This table holds the formation energy and volume per atom for 9 crystals of space group Cm. None of it is measured: the numbers were computed with MACE-MPA-0, using MACE 0.3.16. Keep in mind that the mean atomic mass is fixed by the formula and is not an output of the calculations.

| crystal | mean atomic mass (u) | formation energy (eV/atom) | volume per atom (Å³) |
|---|---|---|---|
| Ge2Bi2Te4Se | 128.1 | −0.17 | 32.99 |
| Ge2Sb2Te3S2 | 92.9 | −0.11 | 29.78 |
| AlGaIn3As5 | 81.6 | −0.30 | 27.13 |
| Ga8As7P | 69.6 | −0.36 | 23.26 |
| Ta3V3AsP5 | 77.1 | −0.76 | 14.77 |
| YGa3N4 | 44.3 | −0.64 | 13.25 |
| TaVH | 77.6 | −0.16 | 11.46 |
| Ga2SiGeO7 | 32.0 | −2.17 | 11.37 |
| AlGa2N3 | 34.7 | −0.83 | 11.36 |

Where the mean atomic mass is higher, the formation energy is usually higher too. An exception to watch for is Ge2Bi2Te4Se. Its mean atomic mass of 128.1 u is above the 92.9 u of Ge2Sb2Te3S2, and still its formation energy (−0.17 eV/atom) is lower than that of Ge2Sb2Te3S2 (−0.11 eV/atom). The highest formation energy belongs to Ge2Sb2Te3S2, with −0.11 eV/atom, and the lowest formation energy to Ga2SiGeO7, with −2.17 eV/atom.